# Results for crystals of space group I4/mmm that contain palladium: density and mean nearest-neighbour distance

For 8 crystals of space group I4/mmm that contain palladium, density and mean nearest-neighbour distance were calculated with PET-MAD-S 1.6 using UPET. The results are given below. The mean atomic mass follows directly from the composition and is not a calculation result.

```
crystal,density (g/cm³),mean atomic mass (u),mean nearest-neighbour distance (Å)
LaPd2Si2,7.453,81.6,2.62
Au2Pd,16.461,166.8,2.82
AuPd3,13.699,129.1,2.81
InPd3,11.262,108.5,2.79
SrPd2P2,6.830,72.5,2.53
LaPd2As2,8.537,100.3,2.69
CaPd2As2,7.064,80.6,2.65
Li2PdH2,4.150,24.5,1.80
```

Au2Pd has the largest mean nearest-neighbour distance, at 2.82 Å. Li2PdH2 has the smallest, at 1.80 Å. A larger mean nearest-neighbour distance mostly goes with a higher density in this table. CaPd2As2 and LaPd2Si2 do not follow this tendency. CaPd2As2 has the larger mean nearest-neighbour distance (2.65 Å against 2.62 Å), but its density is lower (7.064 g/cm³ against 7.453 g/cm³). Au2Pd and InPd3 are nearly matched in mean nearest-neighbour distance, at 2.82 Å and 2.79 Å. Their density values, 16.461 g/cm³ and 11.262 g/cm³, are not.